Results: density of states near the Fermi level, mean nearest-neighbour distance and work function of single layers

Below are the density of states near the Fermi level, mean nearest-neighbour distance and work function of 8 single layers. Every value was computed with PBE+rVV10L using VASP.

| crystal | DOS within 0.2 eV of the Fermi level (states/eV per atom) | mean nearest-neighbour distance (Å) | work function (eV) |
|---|---|---|---|
| Ta2SiTe2 | 0.285 | 2.65 | 4.5 |
| Ta2SiSe2 | 0.341 | 2.57 | 4.8 |
| Ta2SiS2 | 0.347 | 2.51 | 5.1 |
| NbSbSe4 | 0.207 | 2.63 | 5.3 |
| ZrVSe4 | 0.492 | 2.57 | 5.4 |
| VSnSe4 | 0.496 | 2.56 | 5.5 |
| ZrTiMoS6 | 0.513 | 2.45 | 5.7 |
| TaS2 | 0.749 | 2.48 | 5.9 |

On the whole, crystals with a larger work function also have a higher density of states near the Fermi level, though the trend is not strict. One exception is NbSbSe4 against Ta2SiSe2: NbSbSe4 has the larger work function (5.3 eV against 4.8 eV), yet its density of states near the Fermi level is lower, at 0.207 states/eV per atom compared with 0.341 states/eV per atom. The mean work function is 4.8 eV for the 3 crystals that contain silicon and 5.6 eV for all the others.